Computed effective electron mass and minimum direct gap across crystals of three elements

For 14 crystals of three elements, effective electron mass and minimum direct gap were calculated with VASP at the mBJ level, and the results are collected below. Relaxation of the structures had been done with r2SCAN before this step.

```
crystal,structure,electron mass (mₑ),minimum direct gap (eV)
Si3CO8,P1,0.73,9.19
K2CO3,P6_3/mmc,0.68,7.40
SrCa2Se3,P-3m1,0.46,3.67
In4SiO8,C2/m,0.35,3.24
Zr3Si3N8,R3,1.10,3.22
HfSi5N8,R-3m,0.51,3.15
Na2HgS2,I4/mmm,0.55,3.09
HfZnN2,I4_1/amd,0.44,2.96
MgZn2Te3,Imm2,0.19,2.66
Th2SeN2,I4/mmm,1.01,2.64
ZnPbSe2,Pmn2_1,0.54,2.26
Sc3InN4,P2_1/m,0.55,1.84
InB5N6,Cm,0.70,1.50
Hg3SeS2,R3,0.06,0.44
```

For minimum direct gap, the range runs from 0.44 eV for Hg3SeS2 up to 9.19 eV for Si3CO8. As far as this table goes, knowing the effective electron mass says little about the minimum direct gap. Averaged over the 3 crystals that contain oxygen, the minimum direct gap is 6.61 eV, compared with 2.49 eV for all others.